### Band gap, ionisation energy and electron affinity across films with (100) faces

The table below covers 8 films with (100) faces and gives the band gap, ionisation energy and electron affinity of each. PBE calculations in CP2K supply every value. Before these calculations, we relax all crystal structures with PBEsol.

| crystal | crystal structure | film | band gap (eV) | ionisation energy (eV) | electron affinity (eV) |
|---|---|---|---|---|---|
| TaBO4(100) | I4_1/amd | 9.3 Å | 3.044 | 7.4 | 4.4 |
| BiVO4(100) | P4/nbm | 11.2 Å | 1.661 | 7.2 | 5.5 |
| ScTaO4(100) | Cmmm | 6.7 Å | 1.391 | 7.0 | 5.6 |
| CaLi2GeO4(100) | I-42m | 5.1 Å | 3.447 | 6.9 | 3.4 |
| CdPbSe2(100) | Pmn2_1 | 8.1 Å | 1.226 | 5.2 | 4.0 |
| SiGe(100) | I-4m2 | 7.9 Å, H-capped | 1.206 | 4.6 | 3.4 |
| Pb5TeSe4(100) | C2/m | 12.6 Å | 0.686 | 4.5 | 3.8 |
| BaSrTiO4(100) | I4mm | 3.9 Å | 2.844 | 4.0 | 1.1 |

At 7.4 eV, the ionisation energy of TaBO4(100) is the highest in the table. BaSrTiO4(100) sits at the other end with 4.0 eV. Crystals with a larger electron affinity mostly have a higher ionisation energy as well. ScTaO4(100) and TaBO4(100) run against this tendency: ScTaO4(100) has the larger electron affinity (5.6 eV against 4.4 eV), yet its ionisation energy is lower (7.0 eV against 7.4 eV).